### The volume per atom, formation energy and density of crystals of space group C2/m

The following table gathers calculated volume per atom, formation energy and density for 6 crystals of space group C2/m. The calculations were performed in VASP 6.6.1 at the PBE+D3(BJ) level.

<table>
<tr><th>crystal</th><th>volume per atom (Å³)</th><th>formation energy (eV/atom)</th><th>density (g/cm³)</th></tr>
<tr><td>BiBr3</td><td>35.594</td><td>−0.9726</td><td>5.23</td></tr>
<tr><td>Hf4TiSe10</td><td>23.517</td><td>−1.2828</td><td>7.30</td></tr>
<tr><td>HfPtTe4</td><td>27.357</td><td>−0.4595</td><td>8.94</td></tr>
<tr><td>CuTe2C2N2</td><td>20.099</td><td>0.4795</td><td>4.38</td></tr>
<tr><td>Pt3Te2Se4</td><td>21.424</td><td>−0.3681</td><td>9.96</td></tr>
<tr><td>NiPS3</td><td>17.690</td><td>−0.3395</td><td>3.49</td></tr>
</table>

Of the crystals in the table, BiBr3 has the largest volume per atom, at 35.594 Å³, and NiPS3 the smallest, at 17.690 Å³. A higher formation energy tends to go with a smaller volume per atom in this table. The tendency does not hold for BiBr3 and Hf4TiSe10. Although the formation energy of BiBr3 is higher (−0.9726 eV/atom as against −1.2828 eV/atom), its volume per atom of 35.594 Å³ is larger than the 23.517 Å³ of Hf4TiSe10.